## Surface energy and mean nearest-neighbour distance of films that contain ruthenium

Listed below are 15 films that contain ruthenium. Their surface energy and mean nearest-neighbour distance were calculated in UPET with PET-MAD-S 1.6.

```
crystal,crystal structure,film,surface energy (J/m²),mean nearest-neighbour distance (Å)
TiRu2Si(110),Heusler,6.3 Å,2.8,2.52
Ir5Ru(100),C2/m,4.4 Å,2.5,2.58
TiAl5Ru6(010),Cmmm,12.7 Å,2.4,2.57
RuSi(001),P2_13,11.8 Å,2.3,2.40
TiNbRu2(110),Heusler,4.4 Å,2.3,2.53
RuP(100),Pnma,5.5 Å,2.3,2.28
ScRu(110),CsCl type,9.1 Å,2.1,2.70
TiRuMo2N2(100),Imm2,8.3 Å,1.9,2.07
Al6Cu2Ru(10-10),P-3m1,3.5 Å,1.7,2.41
Nb2RuWN3(100),Imm2,4.2 Å,1.6,2.04
ZnIrRuSn(110),P4mm,4.4 Å,1.4,2.60
BaRu2As2(101),I4/mmm,7.9 Å,1.3,2.59
RuSb2(010),Pnnm,16.7 Å,1.3,2.62
Ru2SnSeS2(010),Pc,18.1 Å,1.0,2.36
RuTeSe(010),Pmn2_1,6.2 Å,1.0,2.45
```

Between mean nearest-neighbour distance and surface energy there is no clear trend in these data. Crystals that contain titanium (4 of them) average 2.3 J/m² in surface energy, against 1.7 J/m² for the others.